The numbers below are calculated, not measured. They give density, volume per atom and band gap for 13 crystals that contain antimony, from SCAN runs in GPAW.

| crystal | density (g/cm³) | volume per atom (Å³) | band gap (eV) |
|---|---|---|---|
| K3Sb (Fm-3m) | 2.68 | 37.029 | 1.33 |
| InSb (zinc blende) | 5.72 | 34.351 | 0.00 |
| YSb (rock salt) | 5.93 | 29.485 | 0.00 |
| In3SbAsP (P3m1) | 5.42 | 29.238 | 0.00 |
| AlSb (zinc blende) | 4.24 | 29.116 | 1.41 |
| GaAlSb2 (P-4m2) | 4.91 | 28.762 | 0.58 |
| GaInSbAs (R3m) | 5.59 | 28.291 | 0.00 |
| Al2SbP (P-4m2) | 3.50 | 24.482 | 0.90 |
| Ga2SbP (P-4m2) | 5.00 | 24.237 | 0.41 |
| GaSb (P4/mmm) | 6.86 | 23.189 | 0.00 |
| PdSb (NiAs type) | 9.33 | 20.305 | 0.00 |
| MgCuSb (half-Heusler) | 5.99 | 19.372 | 0.00 |
| Cu3Sb (Fm-3m) | 8.94 | 14.508 | 0.00 |

PdSb has the highest density, at 9.33 g/cm³. K3Sb has the lowest, at 2.68 g/cm³. If you sort by band gap, the density mostly drops as you go. A larger band gap tends to mean a lower density. The trend breaks for AlSb and K3Sb. Their band gaps are 1.41 eV and 1.33 eV, their densities 4.24 g/cm³ and 2.68 g/cm³. So AlSb has the larger band gap but a higher density. The mean density is 4.22 g/cm³ for the 3 crystals that contain aluminium. For all others it is 6.15 g/cm³.